# Calculated band gaps of crystals that contain aluminium

We calculate the band gaps of 8 crystals that contain aluminium with WC, using FLEUR MaX-R8.1, and collect the results in the table below. The crystal structures were relaxed with PBE before these calculations. Unlike the other columns, the mean atomic mass comes from the chemical formula, not from a calculation.

| crystal | band gap (eV) | mean atomic mass (u) |
|---|---|---|
| Al2W (antifluorite) | 0.0 | 79.27 |
| AlGa3Sb3P (P3m1) | 0.0 | 79.05 |
| YAl2 (cubic Laves) | 0.0 | 47.62 |
| TaAl2Ag (I4/mmm) | 0.0 | 85.70 |
| Sc2AlN3 (I4/mmm) | 0.2 | 26.49 |
| AlInAsP (P3m1) | 0.5 | 61.92 |
| ScAlIn2N4 (P3m1) | 0.9 | 44.70 |
| Al2InN3 (Immm) | 2.3 | 35.13 |

The mean band gap is 1.2 eV for the 3 crystals that contain indium and 0.0 eV for the rest. The band gap and the mean atomic mass mostly move in opposite directions: where the band gap is larger, the mean atomic mass is usually lower. ScAlIn2N4 and Sc2AlN3 go against the tendency. The band gap of ScAlIn2N4 is larger (0.9 eV, compared with 0.2 eV), and still its mean atomic mass is higher: 44.70 u compared with 26.49 u.